**Crystals that contain cadmium, calculated band gap and mean nearest-neighbour distance**

This table holds calculated band gap and mean nearest-neighbour distance for 20 crystals that contain cadmium. The calculations used PBE and were run in VASP.

| crystal | structure | band gap (eV) | mean nearest-neighbour distance (Å) |
|---|---|---|---|
| Cd2HgSe3 | P3m1 | 0.00 | 2.69 |
| Zn2CdS3 | I-4m2 | 1.54 | 2.40 |
| NbCdSb2 | P3m1 | 0.00 | 2.78 |
| Zn3Cd3As4 | P-42m | 0.00 | 2.65 |
| Cr3AlCd2S8 | R-3m | 0.78 | 2.44 |
| Sc4CdAs4S | R3m | 1.41 | 2.60 |
| CdFeCo2 | Heusler | 0.00 | 2.58 |
| CdAs | rock salt | 0.00 | 2.83 |
| ZrCdCu2 | Heusler | 0.00 | 2.78 |
| MnCdTe2 | P-4m2 | 1.28 | 2.76 |
| Mg2Zn3Cd2Te7 | R3m | 0.81 | 2.74 |
| Mg3Cd3P4 | P-42m | 0.32 | 2.63 |
| Cd2Ni6HgPb3 | P-6m2 | 0.00 | 2.67 |
| ZnCd3 | Cu3Au type | 0.00 | 3.10 |
| Mg3ZnCd2Se3S3 | Cm | 1.64 | 2.48 |
| ZnCd2PbSe4 | P3m1 | 0.95 | 2.64 |
| TlCdAg2 | Pmm2 | 0.00 | 3.01 |
| Zn5CdO6 | P3m1 | 0.22 | 2.01 |
| V2Cd2O7 | C2/m | 2.43 | 1.82 |
| V2CdO6 | C2/m | 2.46 | 1.78 |

Mean band gap: 1.70 eV for the 3 crystals that contain oxygen, 0.51 eV for the rest. A larger band gap tends to go with a smaller mean nearest-neighbour distance. This is a tendency, not a strict rule.

An exception: MnCdTe2 has a larger band gap than CdFeCo2 (1.28 eV against 0.00 eV), yet its mean nearest-neighbour distance of 2.76 Å is larger than the 2.58 Å of CdFeCo2. Sc4CdAs4S and Zn5CdO6 also break the trend. The band gap is larger for Sc4CdAs4S: 1.41 eV against 0.22 eV. The mean nearest-neighbour distance of Sc4CdAs4S is nevertheless larger than that of Zn5CdO6, at 2.60 Å against 2.01 Å.